Density and band gap of crystals that contain fluorine: calculated values

This table gives calculated values of the density and band gap for 12 crystals that contain fluorine. The calculations used r2SCAN and were carried out in VASP.

| crystal | structure | density (g/cm³) | band gap (eV) |
|---|---|---|---|
| Ag5Br4F | I4/mmm | 6.15 | 0.6 |
| CaFeSbF | P4/nmm | 5.26 | 0.0 |
| NbTeF2 | P4/mmm | 4.79 | 0.0 |
| In2SnF6 | Fm-3m | 4.77 | 3.5 |
| CaCdF4 | P4/mmm | 4.74 | 4.9 |
| NiF3 | R-3 | 4.54 | 0.7 |
| Sc2In2P3F3 | C2 | 3.83 | 0.7 |
| SnF3 | Fm-3m | 3.54 | 3.3 |
| CaMgF4 | P4/mmm | 3.33 | 7.1 |
| Na3ScI4F2 | I4/mmm | 2.51 | 3.0 |
| KNaBeF4 | P6_3 | 2.32 | 7.0 |
| LiF | wurtzite | 2.20 | 8.7 |

Of all the entries, Ag5Br4F shows the highest density (6.15 g/cm³), while LiF shows the lowest density (2.20 g/cm³). The table shows a tendency for the density to decrease as the band gap increases, such that crystals with a larger band gap mostly have a lower density. One deviation concerns In2SnF6 and Sc2In2P3F3. The band gap is larger for In2SnF6, at 3.5 eV against 0.7 eV, but the density of In2SnF6, 4.77 g/cm³, is higher than that of Sc2In2P3F3, 3.83 g/cm³.